Calculated values of density and mean nearest-neighbour distance for crystals of space group Cmmm

We calculated the density and mean nearest-neighbour distance of 10 crystals of space group Cmmm with CHGNet 0.3.0, using the chgnet package, and collect the results in the table below. The mean atomic mass is determined by the composition and is therefore not an outcome of the calculations.

| crystal | density (g/cm³) | mean nearest-neighbour distance (Å) | mean atomic mass (u) |
|---|---|---|---|
| Fe7Pd | 8.41 | 2.4618 | 62 |
| LaNiCu4 | 8.15 | 2.5729 | 75 |
| LiTa2AgO6 | 7.82 | 2.0983 | 57 |
| BiSbO4 | 7.43 | 2.0697 | 66 |
| SrCd2O3 | 5.93 | 2.2493 | 60 |
| HfSnS4 | 5.05 | 2.5488 | 71 |
| TiV3O8 | 4.37 | 1.9304 | 27 |
| Ti3VO8 | 4.21 | 1.9577 | 27 |
| NbInS4 | 3.93 | 2.4679 | 56 |
| Cr2S3O3 | 3.06 | 2.0054 | 31 |

The mean atomic mass and the density are positively correlated: where the mean atomic mass is higher, the density is usually higher too. For HfSnS4 and LiTa2AgO6 the trend is reversed: HfSnS4 has the higher mean atomic mass of the two (71 u against 57 u), while its density is lower (5.05 g/cm³ against 7.82 g/cm³). The comparison between HfSnS4 and LiTa2AgO6 is settled by the space each atom occupies. With a volume per atom of 23.3 Å³ against 12.2 Å³, the atoms of HfSnS4 are spread more widely, so that HfSnS4 is the less dense crystal even though its atoms are heavier, since density is mean atomic mass over volume per atom. Averaged over the 3 crystals that contain sulfur, the density is 4.01 g/cm³, against 6.62 g/cm³ for the others.